This table holds calculated values of the Fermi velocity and density of states near the Fermi level for 6 crystals of two elements, obtained with vdW-DF-cx in SIESTA. A relaxation with PBE+D3(BJ) provides the crystal structures used here.

```
crystal  structure  mean Fermi velocity (×10⁵ m/s)  DOS within 0.2 eV of the Fermi level (states/eV per atom)
NbS2           R3m                            2.49                                                      0.874
NbTe2          R3m                            2.55                                                      0.896
VTe2     CdI2 type                            3.13                                                      0.679
GaN        WC type                            4.90                                                      0.286
CuTe          Pmmn                            6.81                                                      0.364
PdBi2       I4/mmm                            9.46                                                      0.388
```

The Fermi velocity is highest for PdBi2, at 9.46 ×10⁵ m/s, and lowest for NbS2, at 2.49 ×10⁵ m/s. The table shows a general tendency for the Fermi velocity to decrease as the density of states near the Fermi level increases, although not in every case. Compared with GaN, PdBi2 has a higher density of states near the Fermi level, 0.388 states/eV per atom against 0.286 states/eV per atom, but a Fermi velocity that is higher, 9.46 ×10⁵ m/s against 4.90 ×10⁵ m/s.